Computed substitution energy and distance to the site's neighbours for phosphorus-doped crystals

Using the unnamed code, r2SCAN+D4 calculations were carried out for 9 phosphorus-doped crystals. The table holds their calculated substitution energy and distance to the site's neighbours.

```
crystal      crystal structure                     defect  substitution energy (eV)  mean distance to neighbours (Å)
Sr2Ca2BiSbO               I4mm  P-doped, cell of 35 atoms                     -0.32                             3.25
Ca3SiO                    Imma  P-doped, cell of 30 atoms                      6.34                             2.59
In2SeS2                 I4_1md  P-doped, cell of 40 atoms                      2.36                             2.53
Zn3N2                     Ia-3  P-doped, cell of 40 atoms                      0.16                             2.36
BaAl2Se2S2                Cccm  P-doped, cell of 28 atoms                      3.13                             2.35
AlAgO2                    R-3m  P-doped, cell of 52 atoms                      7.22                             2.33
MgO                  rock salt  P-doped, cell of 32 atoms                     10.29                             2.33
Ca2Ga2O5                  Ima2  P-doped, cell of 36 atoms                      7.32                             2.31
ZnAl2O4                 spinel  P-doped, cell of 28 atoms                      9.02                             2.26
```

Crystals with a larger distance to the site's neighbours mostly had a lower substitution energy. Against this, P-doped Ca3SiO had a larger distance to the site's neighbours than P-doped Zn3N2 (2.59 Å and 2.36 Å), while its substitution energy was higher (6.34 eV and 0.16 eV). Averaged over the 3 crystals that contain calcium, the distance to the site's neighbours was 2.72 Å, against 2.36 Å for the rest. Each defect was neutral. Its energy was referenced to the pure elements, with which atoms were exchanged.